**Minimum optical phonon frequency, density and maximum zone-centre phonon frequency without LO shift of crystals that contain gold**

The numbers in this table are calculated, not measured: minimum optical phonon frequency, density and maximum zone-centre phonon frequency without LO shift for 10 crystals that contain gold, from PET-MAD-S 1.6 runs in UPET.

```
crystal                min. optical phonon at Γ (cm⁻¹)  density (g/cm³)  max. phonon at Γ, no LO shift (cm⁻¹)
AuSbS2 (P3m1)                                    −77.4             6.07                                   355
Mg2GaAuS4 (I-42m)                                −46.2             4.20                                   354
Ga2CuAuS4 (I-4)                                  −29.2             5.52                                   356
Cs2CdAu4S4 (Ibam)                                 16.6             6.97                                   347
AgAu3Se2 (R-3m)                                   20.9            11.37                                   148
NaAuS (P6_3/mmc)                                  31.9             6.74                                   177
AuSn2Bi (P-3m1)                                   33.9             9.72                                   130
CuAu2Sn3 (C2/m)                                   34.4            10.46                                   204
Li2AuSn (F-43m)                                  112.1             8.05                                   342
MgAuSb (half-Heusler)                            126.9             8.36                                   193
```

On the whole, crystals with a higher minimum optical phonon frequency also have a higher density, though not every pair follows this. Not every pair follows it. For Li2AuSn the minimum optical phonon frequency is 112.1 cm⁻¹ and for AgAu3Se2 it is 20.9 cm⁻¹, but the density of Li2AuSn (8.05 g/cm³) is lower than that of AgAu3Se2 (11.37 g/cm³). Mean minimum optical phonon frequency: −20.9 cm⁻¹ for the 5 crystals that contain sulfur, 65.6 cm⁻¹ for all others. The minimum optical phonon frequency of MgAuSb is highest in the table at 126.9 cm⁻¹, while that of AuSbS2 is lowest at −77.4 cm⁻¹. If a frequency in this table is negative, read it as imaginary. An imaginary frequency means the structure, in this form, is not stable.